The band gaps of crystals that contain zinc from calculation

The following table gives 8 crystals that contain zinc together with their band gaps, as obtained from LDA calculations run in CP2K. The structures themselves come from an earlier relaxation with PBEsol, not from the method used for the properties. Unlike the other columns, the mean atomic mass needs no calculation of this kind, since it is fixed by the formula.

| crystal | structure | band gap (eV) | mean atomic mass (u) |
|---|---|---|---|
| ZnGeO3 | R-3 | 2.27 | 37.2 |
| ZnGeN2 | Pna2_1 | 2.02 | 41.5 |
| TiZn2 | P6_3/mmc | 0.00 | 59.5 |
| Zn3CdHg2O6 | Cm | 0.17 | 67.1 |
| Zn4CdSe5 | R3m | 0.66 | 76.9 |
| ZnCu2SnTe3S | P1 | 0.00 | 90.8 |
| Zn3InAg3Sn | Pm | 0.00 | 94.2 |
| ZnHg4Te4Se | R3m | 0.00 | 145.7 |

If you sort the table by band gap, you will find that a larger band gap generally means a lower mean atomic mass. One exception is worth pointing out: Zn4CdSe5 has a larger band gap than TiZn2 (0.66 eV against 0.00 eV), but its mean atomic mass is higher, 76.9 u compared with 59.5 u.